Below are calculated densities of states near the Fermi level for 13 crystals that contain sulfur. The values come from PBE calculations run in CP2K. Before these calculations, all structures were relaxed with rev-vdW-DF2. Mean atomic masses are taken from the chemical formula, not calculated.

\begin{tabular}{lrr}
\hline
crystal & mean atomic mass (u) & DOS within 0.2 eV of the Fermi level (states/eV per atom) \\
\hline
PtWTe2S2 (P3m1) & 116 & 0.51 \\
ReMoSe3S (P3m1) & 92 & 0.49 \\
NbWSe2S2 (P3m1) & 83 & 0.47 \\
MoSnSe3S (P3m1) & 81 & 0.39 \\
FeReSe2S2 (P3m1) & 77 & 1.22 \\
VWSe2S2 (P3m1) & 76 & 0.23 \\
ReSnS4 (P3m1) & 72 & 0.41 \\
ReSnS4 (P2/m) & 72 & 0.61 \\
NbReS4 (P-6m2) & 68 & 0.76 \\
TiReS4 (P-6m2) & 60 & 0.72 \\
Nb2SeS3 (P3m1) & 60 & 0.89 \\
Ti2VSe4S2 (P3m1) & 59 & 0.34 \\
CdCu3S4 (P4mm) & 54 & 0.34 \\
\hline
\end{tabular}

No systematic dependence of the mean atomic mass on the density of states near the Fermi level is apparent. The highest density of states near the Fermi level belongs to FeReSe2S2 and the lowest density of states near the Fermi level to VWSe2S2. The 6 crystals that contain rhenium have a mean density of states near the Fermi level of 0.70 states/eV per atom. For the others, the mean is 0.45 states/eV per atom.